For 20 crystals that contain titanium, the elastic constant C11, formation energy and Young's modulus given below were calculated with PET-OMat-S, using UPET 0.3.1.

| crystal | C11 (GPa) | formation energy (eV/atom) | Young's modulus (GPa) |
|---|---|---|---|
| HfTiAg3 (P4mm) | 130.6 | -0.027 | 100.87 |
| TiZn (CsCl type) | 136.9 | -0.198 | 131.99 |
| Ti2Ta (cubic Laves) | 148.8 | 0.192 | 36.95 |
| TiAl5Cu (P4/mmm) | 161.2 | -0.230 | 112.19 |
| Ti3TlN (Pm-3m) | 187.4 | -0.789 | 101.57 |
| Ti2Al5Co (P4/mmm) | 210.1 | -0.420 | 178.09 |
| Ti4Cr2CN (P-3m1) | 215.5 | -0.516 | 67.29 |
| Ti2AuPt (P4/mmm) | 216.7 | -0.644 | 168.68 |
| TiAl3Ni3Mo (R3m) | 240.5 | -0.344 | 130.97 |
| TiNbCoSi2 (I-4m2) | 268.3 | -0.384 | 180.99 |
| Ti2CrPt (Heusler) | 293.3 | -0.530 | 196.95 |
| Ti2PN (P4/mmm) | 302.2 | -1.027 | 237.27 |
| Ti2TaRu4Mo (P4/mmm) | 314.4 | -0.350 | 148.35 |
| TiTa3Co8 (P3m1) | 361.3 | -0.248 | 243.65 |
| TiCrMoN3 (P3m1) | 386.4 | -0.800 | 241.40 |
| TiTaRe2 (P4mm) | 386.9 | -0.225 | 276.43 |
| TiTaNbN3 (P3m1) | 415.7 | -1.220 | 281.45 |
| Ti2Nb3CrN6 (P3m1) | 418.6 | -1.131 | 303.98 |
| Hf2Ti2VN5 (I4mm) | 451.6 | -1.620 | 355.25 |
| ZrTi2Cr2N5 (R3m) | 457.4 | -1.227 | 359.56 |

ZrTi2Cr2N5 has the highest Young's modulus in the table, 359.56 GPa. The lowest value, 36.95 GPa, belongs to Ti2Ta. In general, the elastic constant C11 is higher where the Young's modulus is higher. TiZn and Ti4Cr2CN are one exception. TiZn has the higher Young's modulus of the two, 131.99 GPa compared with 67.29 GPa, while its elastic constant C11, 136.9 GPa, is lower than that of Ti4Cr2CN, 215.5 GPa.